For 11 crystals that contain sulfur, the elastic constant C33, longitudinal speed of sound and transverse speed of sound were calculated with MACE-MPA-0 in MACE, and the results are collected in the table. Some of the crystals considered here exist only on paper, and calculations like these do not show whether all of them can be made.

```
crystal              C33 (GPa)  longitudinal speed of sound (km/s)  transverse speed of sound (km/s)
AlGaS3 (R32)               157                                6.22                               3.1
Mg3FeS8 (R-3)              121                                6.44                               3.7
Zn4TeSeS2 (P3m1)           111                                4.23                               2.2
Mg2Zn2CdS5 (R3m)           107                                5.14                               2.5
Mg2Cd4Se3S3 (P-3m1)        104                                4.31                               2.3
Eu2TeS (P4/mmm)            104                                3.50                               2.1
Zn2Cd2TeS3 (P3m1)           94                                3.77                               1.8
MoSn3S8 (R-3m)              73                                3.87                               2.3
Cd3HgTe2S2 (P3m1)           65                                3.17                               1.5
LiMg2InS4 (I-42m)           65                                5.27                               2.8
GaCd2AgS4 (I-42m)           64                                4.05                               1.9
```

The longitudinal speed of sound generally follows the transverse speed of sound. A higher transverse speed of sound usually comes with a higher longitudinal speed of sound, though not in every case. The trend does not hold everywhere. Compared with Zn4TeSeS2, MoSn3S8 has a higher transverse speed of sound (2.3 km/s against 2.2 km/s), but its longitudinal speed of sound is lower (3.87 km/s against 4.23 km/s). Of the crystals in the table, Mg3FeS8 has the highest transverse speed of sound at 3.7 km/s, and Cd3HgTe2S2 has the lowest, at 1.5 km/s.